Films with (100) faces that contain fluorine: band gap and ionisation energy

Using VASP with r2SCAN, the band gap and ionisation energy were calculated for 9 films with (100) faces that contain fluorine. The table shows the results. The crystal structures were relaxed beforehand with PBEsol, a different method from the one used for these values.

| crystal | crystal structure | film | band gap (eV) | ionisation energy (eV) |
|---|---|---|---|---|
| NaMgF3(100) | Pnma | 8.2 Å | 6.750 | 8.50 |
| CsHF2(100) | I4/mcm | 15.3 Å | 7.245 | 7.92 |
| BaIF(100) | P4/nmm | 6.9 Å | 3.929 | 5.02 |
| SrZnAsF(100) | – | 8 Å, As at the surface | 1.469 | 3.77 |
| Sr2Zn2AsPF2(100) | – | 8 Å, P at the surface | 1.551 | 3.75 |
| BaCdAsF(100) | P4/nmm | 13.1 Å | 1.286 | 3.65 |
| Sr2Zn2SbAsF2(100) | – | 8 Å, Sb at the surface | 0.737 | 3.35 |
| SrZnNF(100) | P4/nmm | 3.7 Å | 1.175 | 3.05 |
| Sr2Zn2BiAsF2(100) | – | 8 Å, Bi at the surface | 0.327 | 2.86 |

In most cases, a crystal with a larger band gap also has a higher ionisation energy. The tendency does not hold for CsHF2(100) and NaMgF3(100): CsHF2(100) has the larger band gap, 7.245 eV against 6.750 eV, but a lower ionisation energy, 7.92 eV against 8.50 eV. Averaged over the 5 crystals that contain zinc, the band gap is 1.052 eV, compared with 4.803 eV for the rest.